## Results for crystals that contain scandium: volume per atom, density and shear modulus

The table below lists 9 crystals that contain scandium with their volume per atom, density and shear modulus. All values were calculated with PET-OMAD-S in UPET 0.3.1.

```
crystal              volume per atom (Å³)  density (g/cm³)  shear modulus (GPa)
Sc4Ni3PdSb4 (P-43m)                 18.97             6.93                 57.0
YScIn2N4 (C2/m)                     12.62             6.90                 90.3
Sc3BiN4 (C2/m)                      12.47             6.66                112.2
Sc2SbAs (P4/mmm)                    22.21             5.36                 42.3
ScVSiGe (Pm)                        15.55             5.25                 72.1
Y2Sc5N7 (C2/m)                      12.05             4.93                145.2
Y2Sc4AlN7 (C2/m)                    11.72             4.88                133.0
Sc2Al3GaN6 (P-1)                     9.55             4.70                159.6
LuMg6Sc (P-6m2)                     22.91             3.31                 24.1
```

Looking at the shear modulus column, the values range from 24.1 GPa for LuMg6Sc up to 159.6 GPa for Sc2Al3GaN6. On the whole, a higher shear modulus tends to come with a smaller volume per atom. Y2Sc5N7 and Y2Sc4AlN7 go against this tendency. With a shear modulus of 145.2 GPa, Y2Sc5N7 is above Y2Sc4AlN7 (133.0 GPa), while the volume per atom of Y2Sc5N7, 12.05 Å³, is larger than that of Y2Sc4AlN7, 11.72 Å³. The 5 crystals that contain nitrogen have a mean shear modulus of 128.1 GPa, while the others average 48.9 GPa.